Computed lattice parameter a and density of crystals of space group P4/n that contain oxygen

This table gives the lattice parameter a and density of 7 crystals of space group P4/n that contain oxygen. The values come from PBEsol calculations run in VASP.

```
crystal     a (Å)  density (g/cm³)
CrPO5       5.844             3.21
WMoO6       5.211             5.79
MoSO6       4.774             3.77
LaScAlBiO6  5.484             7.26
MoPO5       6.221             4.24
CrMoO6      4.878             3.89
VPO5        6.044             3.35
```

Knowing the lattice parameter a of a crystal here gives no clear hint about its density. Among these crystals, the density is highest for LaScAlBiO6 (7.26 g/cm³). It is lowest for CrPO5 (3.21 g/cm³).